# Calculated mean nearest-neighbour distance, shear modulus and maximum zone-centre phonon frequency without LO shift for crystals of space group Pmm2

The mean nearest-neighbour distance, shear modulus and maximum zone-centre phonon frequency without LO shift given here for 7 crystals of space group Pmm2 are results of PET-MAD-S 1.6 calculations carried out with UPET.

| crystal | mean nearest-neighbour distance (Å) | shear modulus (GPa) | max. phonon at Γ, no LO shift (cm⁻¹) |
|---|---|---|---|
| AlCuSeS | 2.310 | 31.61 | 424.9 |
| CuAg5Bi2 | 2.840 | 16.05 | 143.3 |
| GaIn5SbP5 | 2.542 | 29.45 | 337.8 |
| InBAsP | 2.204 | 45.31 | 619.0 |
| AlGa7Sb8 | 2.658 | 28.05 | 320.5 |
| Ge5C3 | 2.052 | 94.97 | 677.1 |
| MgZr2Hf | 3.138 | 28.89 | 251.1 |

The shear modulus mostly increases along with the maximum zone-centre phonon frequency without LO shift. AlGa7Sb8 does not follow this tendency. Compared with MgZr2Hf, it has the higher maximum zone-centre phonon frequency without LO shift (320.5 cm⁻¹ against 251.1 cm⁻¹), but the lower shear modulus (28.05 GPa against 28.89 GPa). The shear modulus ranges from 16.05 GPa for CuAg5Bi2 to 94.97 GPa for Ge5C3.